Density, effective electron mass, volume per atom and minimum direct gap of crystals that contain strontium

PBEsol calculations in VASP gave the density, effective electron mass, volume per atom and minimum direct gap listed here for 7 crystals that contain strontium.

```
crystal            density (g/cm³)  electron mass (mₑ)  volume per atom (Å³)  minimum direct gap (eV)
Sr2I2O (Cmmm)                4.957                 0.6                  29.8                     2.73
SrGa2Se4 (Cccm)              4.928                 0.3                  26.1                     1.82
SrZnO2 (R-3m)                4.134                 0.5                  18.6                     2.95
SrPbO2 (Pma2)                7.807                 0.2                  17.4                     1.14
SrBiSbO6 (P312)              6.209                 0.4                  15.3                     1.97
SrCO3 (R-3c)                 3.430                 0.7                  14.3                     4.83
SrMgZrHfO6 (Pmm2)            5.664                 0.4                  14.0                     3.21
```

The minimum direct gap is largest for SrCO3, at 4.83 eV, and smallest for SrPbO2, at 1.14 eV. Broadly, minimum direct gap and effective electron mass rise together, so a larger minimum direct gap usually means a larger effective electron mass. The trend fails for SrMgZrHfO6 against Sr2I2O. With the larger minimum direct gap (3.21 eV against 2.73 eV), SrMgZrHfO6 has the smaller effective electron mass (0.4 mₑ against 0.6 mₑ).